Here are 11 films that contain tin. For each I give the electron affinity and band gap as I calculated them at the r2SCAN level with VASP 6.6.1.

| crystal | crystal structure | film | electron affinity (eV) | band gap (eV) |
|---|---|---|---|---|
| Si2Ge3Sn(11-20) | P3m1 | 4.1 Å, H-capped | 2.8 | 2.3 |
| SnO2(0001) | P3_221 | 12.5 Å | 5.5 | 2.1 |
| SnS2(110) | I-42d | 11.7 Å | 4.8 | 1.9 |
| ZnSn2O3(100) | C2/m | 13.3 Å | 2.9 | 1.8 |
| Si3Sn(100) | Pmn2_1 | 6.0 Å, H-capped | 3.3 | 1.6 |
| SnPbSe2(11-20) | R-3m | 4.3 Å | 3.3 | 1.5 |
| Si2GeSn(11-20) | R3m | 10.3 Å, H-capped | 3.4 | 1.3 |
| SiGeSnN4(010) | P2_1/m | 6.3 Å | 5.1 | 1.0 |
| SnPb4Te2S3(010) | I4mm | 6.2 Å | 3.0 | 0.8 |
| CdSnP2(110) | I-42d | 6.3 Å | 4.7 | 0.8 |
| Sn2Pb3Se4S(11-20) | R3m | 6.4 Å | 3.9 | 0.6 |

I can't find any clear relation between band gap and electron affinity in this table. Among the 3 crystals that contain lead, the mean band gap is 1.0 eV, compared with 1.6 eV for the remaining ones. Si2Ge3Sn(11-20) comes out on top in band gap at 2.3 eV, while Sn2Pb3Se4S(11-20) sits at the bottom with 0.6 eV.